## Crystals of four elements: shear modulus and elastic constant C33

The table lists the shear modulus and elastic constant C33 of 10 crystals of four elements. All values were calculated with SevenNet-0 in SevenNet 0.13.0.

```
crystal      structure  shear modulus (GPa)  C33 (GPa)
Nb2Cr2CN          P4mm                   72      337.1
Sc2InBiN4       P4/mmm                   81      318.6
Ca2TaAlO6       P4/mmm                   98      282.9
Mg2GaIn3O8        R-3m                   53      222.0
ErMnCoSi2        I-4m2                   52      192.7
In2NiAuPd2        P3m1                   12      182.2
Al4SbAs2P         P3m1                   26      124.9
Mg2Zn3Se2S3        R3m                   24      107.0
Ca2Eu2As2O      I4/mmm                   23       83.1
Mg2SiSnP4          I-4                   25       81.7
```

The table shows a tendency. The shear modulus mostly grows with the elastic constant C33. In2NiAuPd2 and Mg2SiSnP4 form an exception. In2NiAuPd2 has the higher elastic constant C33 of the two, with 182.2 GPa against 81.7 GPa. Its shear modulus, however, is lower, with 12 GPa against 25 GPa.

The comparison of Nb2Cr2CN with Ca2TaAlO6 also runs against the tendency. The elastic constant C33 is 337.1 GPa for Nb2Cr2CN and 282.9 GPa for Ca2TaAlO6, so it is higher for Nb2Cr2CN. The shear modulus is 72 GPa for Nb2Cr2CN and 98 GPa for Ca2TaAlO6, so it is lower for Nb2Cr2CN. No crystal in the table has a shear modulus above that of Ca2TaAlO6, which is 98 GPa. None has a shear modulus below that of In2NiAuPd2, which is 12 GPa.